This table gives calculated ionisation energy, surface energy, mean nearest-neighbour distance and minimum direct gap of 7 films that contain oxygen. The calculations were done with r2SCAN+D3(BJ) in the unnamed plane-wave code.

```
crystal        crystal structure    film  ionisation energy (eV)  surface energy (J/m²)  mean nearest-neighbour distance (Å)  minimum direct gap (eV)
Na2Be2O3(001)             P2_1/c   4.9 Å                   4.918                   1.14                               1.7619                      3.7
ZnGeO3(10-11)                R-3   8.2 Å                   7.425                   1.78                               1.8134                      2.4
ThGeO4(100)             I4_1/amd  10.9 Å                   7.289                   1.01                               1.8468                      4.4
YTaO4(010)                  P2/c  11.1 Å                   7.886                   1.02                               1.9530                      4.8
LiSbO3(11-20)                R-3  10.4 Å                   7.645                   1.68                               1.9547                      2.8
ZrO2(101)               P4_2/nmc  11.8 Å                   7.069                   1.48                               2.0700                      4.3
Sr2SnO4(110)                Cmce   7.8 Å                   5.120                   1.44                               2.1088                      3.1
```

YTaO4(010) has the largest minimum direct gap in the table (4.8 eV), and ZnGeO3(10-11) has the smallest minimum direct gap (2.4 eV). Minimum direct gap and surface energy mostly change in opposite directions, with larger minimum direct gaps going along with lower surface energies. The trend does not always hold. YTaO4(010) has a larger minimum direct gap than ThGeO4(100) (4.8 eV against 4.4 eV), yet its surface energy is higher: 1.02 J/m² compared with 1.01 J/m².